## The maximum gap near the Fermi level and maximum atomic spin moment of point defects in crystals that contain fluorine from calculation

For 6 point defects in crystals that contain fluorine, the table gives the maximum gap near the Fermi level and maximum atomic spin moment as calculated with PBE+D3(BJ) in CP2K. The calculations use structures previously relaxed with PBEsol.

| crystal | crystal structure | defect | max. gap near the Fermi level (eV) | max. spin moment of an atom (μB) |
|---|---|---|---|---|
| KMgF3 | cubic perovskite | K vacancy, cell of 34 atoms | 7.37 | 0.06 |
| BaSr3F8 | R-3m | Na-doped, cell of 36 atoms | 6.83 | 0.11 |
| K2AlF5 | P4/mmm | Hg-doped, cell of 32 atoms | 3.64 | 0.26 |
| Mg3NF3 | Pm-3m | F vacancy, cell of 27 atoms | 2.07 | 0.29 |
| BaBrF | P4/nmm | 12.5% Te | 3.88 | 0.77 |
| MgF2 | rutile | S-doped, cell of 24 atoms | 3.36 | 0.99 |

The maximum gap near the Fermi level is largest for the K vacancy in KMgF3 (7.37 eV) and smallest for the F vacancy in Mg3NF3 (2.07 eV). Where the maximum atomic spin moment is larger, the maximum gap near the Fermi level is mostly smaller. BaBrF with 12.5% Te runs against this tendency: its maximum atomic spin moment is larger than that of Hg-doped K2AlF5 (0.77 μB vs. 0.26 μB), but its maximum gap near the Fermi level is larger (3.88 eV vs. 3.64 eV).